Crystals of three elements: band gap, effective electron mass and effective hole mass

Below are the band gap, effective electron mass and effective hole mass of 6 crystals of three elements. Each value comes from a vdW-DF-cx calculation carried out in VASP. Before these calculations, the structures were relaxed with rVV10, which is not the method used for the values themselves.

```json
[
  {"crystal": "ZnSn3O4 (P4mm)", "band gap (eV)": 1.28, "electron mass (mₑ)": 0.575, "hole mass (mₑ)": 0.946},
  {"crystal": "GeSn3O4 (P4mm)", "band gap (eV)": 0.70, "electron mass (mₑ)": 0.292, "hole mass (mₑ)": 1.712},
  {"crystal": "MgSn3O4 (P4mm)", "band gap (eV)": 1.27, "electron mass (mₑ)": 0.493, "hole mass (mₑ)": 1.048},
  {"crystal": "In2ICl (Amm2)", "band gap (eV)": 1.09, "electron mass (mₑ)": 0.261, "hole mass (mₑ)": 0.333},
  {"crystal": "CdSn3O4 (P4mm)", "band gap (eV)": 0.62, "electron mass (mₑ)": 1.030, "hole mass (mₑ)": 0.995},
  {"crystal": "GePbO2 (P4/nmm)", "band gap (eV)": 1.45, "electron mass (mₑ)": 0.332, "hole mass (mₑ)": 1.093}
]
```

Of the crystals in the table, GePbO2 has the largest band gap, at 1.45 eV, while CdSn3O4 has the smallest, at 0.62 eV. For these crystals, there is no evident connection between the band gap and the effective electron mass.